Calculated density and elastic constant C12 for crystals that contain aluminium

Below are 16 crystals that contain aluminium with their density and elastic constant C12, each calculated with PET-OMAD-S+D3(BJ) using UPET.

| crystal | structure | density (g/cm³) | C12 (GPa) |
|---|---|---|---|
| Al2GaIn2N5 | R3m | 5.7 | 111 |
| AlIn2Sb3 | P3m1 | 5.5 | 33 |
| AlGa2In3As6 | P-4m2 | 5.4 | 29 |
| AlGa2N3 | I-4m2 | 5.3 | 65 |
| AlIn2As3 | P3m1 | 5.2 | 45 |
| Al4GaInN6 | R3 | 4.7 | 136 |
| GaAlAs2 | P-4m2 | 4.6 | 29 |
| Sc5Al2N7 | R-3m | 4.4 | 119 |
| AlIn2P3 | P3m1 | 4.2 | 53 |
| Sc2AlGaN4 | P3m1 | 4.1 | 123 |
| Al4SbAs3 | P-43m | 4.0 | 52 |
| AlAs | wurtzite | 3.8 | 54 |
| AlGa3P4 | P-43m | 3.8 | 65 |
| AlGa2P3 | I-4m2 | 3.6 | 36 |
| Al5InP6 | P3m1 | 2.9 | 58 |
| AlP | zinc blende | 2.4 | 69 |

Knowing the density of a crystal in this table says little about its elastic constant C12. The elastic constant C12 decreases at every step of the series AlIn2P3 53 GPa, AlIn2As3 45 GPa, AlIn2Sb3 33 GPa, where one element moves down a group.